**Crystals of space group R-3m and their birefringence and effective electron mass**

Calculations with the unnamed plane-wave code at the r2SCAN level furnish the birefringence and effective electron mass of the 17 crystals of space group R-3m collected in the following table.

```
crystal    birefringence, extraordinary less ordinary index  electron mass (mₑ)
MgZnO2                                               -0.030                0.31
ScAlN2                                               -0.027                0.39
NaAlO2                                               -0.057                0.41
YAuO2                                                -0.108                0.42
Sr3Ta2O8                                              0.033                0.44
Ba3Ta2O8                                              0.031                0.44
AgBiO2                                               -0.266                0.45
Ca3Ta2O8                                              0.039                0.46
GaCuO2                                               -0.308                0.49
LiAlO2                                               -0.048                0.52
Ca2AuBrO2                                            -0.039                0.56
ZnCN2                                                 0.763                0.67
AlCuO2                                               -0.358                0.72
LaCuO2                                               -0.137                0.74
MgCN2                                                 0.505                0.94
Ba2CuO2F                                             -0.136                1.16
Sr3V2O8                                               0.012                2.19
```

The effective electron mass is largest for Sr3V2O8, with 2.19 mₑ, and smallest for MgZnO2, with 0.31 mₑ. One looks in vain here for a systematic link between the effective electron mass and the birefringence.